This table covers 7 crystals of three elements. Listed are density, formation energy and volume per atom, calculated at the r2SCAN level with the unnamed code. The mean atomic mass needs no calculation. It is fixed by the formula.

```
crystal            density (g/cm³)  formation energy (eV/atom)  volume per atom (Å³)  mean atomic mass (u)
CaTiO3 (R3m)                   3.9                       −3.39                11.570                 27.19
Cr2AlN (P6_3/mmc)              5.2                       −0.39                11.569                 36.25
Zr3TiO8 (Pm-3m)                5.9                       −3.50                10.558                 37.46
Ti2CuAg (P3m1)                 6.9                        0.10                16.055                 66.79
Zr4WSi5 (R-3m)                 6.1                       −0.50                18.794                 68.92
TiCuMo (P4/nmm)                7.9                       −0.17                14.479                 69.12
Ga3In5Au4 (P-43m)              9.8                       −0.24                22.105                130.93
```

- Mean atomic mass generally follows volume per atom: crystals whose volume per atom is larger mostly have a higher mean atomic mass.
- Compare CaTiO3 and Zr3TiO8: CaTiO3 has the larger volume per atom (11.570 Å³, 10.558 Å³), yet its mean atomic mass of 27.19 u is lower than that of Zr3TiO8, 37.46 u.
- Averaged over the 4 crystals that contain titanium, volume per atom is 13.165 Å³. Over the other crystals it is 17.489 Å³.
- Volume per atom is largest for Ga3In5Au4 (22.105 Å³) and smallest for Zr3TiO8 (10.558 Å³).